### Calculated densities of states near the Fermi level of crystals that contain germanium

We calculated the densities of states near the Fermi level of 14 crystals that contain germanium with WC, using FLEUR MaX-R8.1. The values are collected below. The crystal structures were relaxed beforehand with PBEsol. Mean atomic masses come directly from the formulas, not from the calculations.

| crystal | structure | DOS within 0.2 eV of the Fermi level (states/eV per atom) | mean atomic mass (u) |
|---|---|---|---|
| MnAlGe | P4/nmm | 0.52 | 52 |
| NiGe | P2_13 | 0.39 | 66 |
| VSiGe | I4mm | 0.42 | 51 |
| TiPdGe | P4/nmm | 0.79 | 76 |
| ScVSiGe | Pmc2_1 | 0.40 | 49 |
| Si3GeSn2 | Imm2 | 0.08 | 66 |
| Gd2SiGe | Amm2 | 0.69 | 104 |
| TiCoNi2Ge4 | Pm | 0.66 | 64 |
| CoWSi2Ge2 | P4/mmm | 0.31 | 74 |
| PdRuGe | half-Heusler | 0.78 | 93 |
| Si2GeC | P-4m2 | 0.12 | 35 |
| Pd3Pt3Si2Ge | P-6 | 0.19 | 115 |
| YTiGe | P4/nmm | 1.06 | 70 |
| Mn3ZnGe2 | P6/mmm | 0.98 | 63 |

Across the table the density of states near the Fermi level ranges from 0.08 states/eV per atom for Si3GeSn2 to 1.06 states/eV per atom for YTiGe. In this set, the density of states near the Fermi level does not follow the mean atomic mass in any clear way. Averaged over the 7 crystals that contain silicon, the density of states near the Fermi level is 0.32 states/eV per atom. For the rest it is 0.74 states/eV per atom.